# Crystals that contain vanadium and their minimum optical phonon frequency, Poisson's ratio and electron–phonon coupling constant

The minimum optical phonon frequency, Poisson's ratio and electron–phonon coupling constant of 9 crystals that contain vanadium were computed with PBEsol in the unnamed code. The table collects the results.

```
crystal,structure,min. optical phonon at Γ (cm⁻¹),Poisson's ratio,electron–phonon coupling λ
Ta3VC2,P3m1,73.9,0.2721,0.17
VWC,Pmn2_1,138.1,0.2690,0.38
V7Rh,Im-3m,159.8,0.4000,0.72
VAl2Mo5,P-4m2,161.0,0.2671,0.26
V4C3O,Cmmm,181.3,0.2416,0.63
V3Mo,Cmcm,181.7,0.3999,0.77
VMoN2,P312,183.6,0.2394,0.83
TiVB2,P4/mmm,240.2,0.2604,0.30
VWN2,Imm2,246.5,0.2328,0.39
```

The highest Poisson's ratio in the table is that of V7Rh, 0.4000. The lowest is that of VWN2, 0.2328. The Poisson's ratio tends to fall as the minimum optical phonon frequency rises. The tendency does not hold for V7Rh and Ta3VC2. Although the minimum optical phonon frequency of V7Rh is higher (159.8 cm⁻¹ against 73.9 cm⁻¹), its Poisson's ratio is higher (0.4000 against 0.2721). A second deviation occurs for V3Mo and VWC. Although the minimum optical phonon frequency of V3Mo is higher (181.7 cm⁻¹ against 138.1 cm⁻¹), its Poisson's ratio is higher (0.3999 against 0.2690).